Results for crystals of the Cu3Au type: Drude plasma energy and linear thermal expansion coefficient at 300 K

The table below covers 13 crystals of the Cu3Au type. Its columns give the Drude plasma energy and linear thermal expansion coefficient at 300 K. None of these values was measured. They come from PBEsol calculations in VASP 6.6.1.

```
crystal  Drude plasma energy (eV)  linear thermal expansion at 300 K (×10⁻⁶/K)
RhIr3                        9.92                                          6.4
NbRh3                        5.74                                          7.3
PtRh3                        9.34                                          7.8
TaCo3                        4.43                                          7.9
Pt3Ru                        7.65                                          7.9
AgPt3                        6.61                                          9.3
CuRh3                        6.26                                          9.4
ScPd3                        4.82                                         11.2
Cu3Pt                        6.65                                         11.3
Au3Pt                        6.89                                         12.2
Ag3Pt                        7.10                                         13.3
Ag3Au                        8.67                                         15.7
SrBi3                        6.58                                         23.5
```

Knowing the Drude plasma energy of a crystal in this table does not tell you much about its linear thermal expansion coefficient at 300 K. The 4 crystals that contain rhodium have a mean linear thermal expansion coefficient at 300 K of 7.7 ×10⁻⁶/K. For the others the mean is 12.5 ×10⁻⁶/K.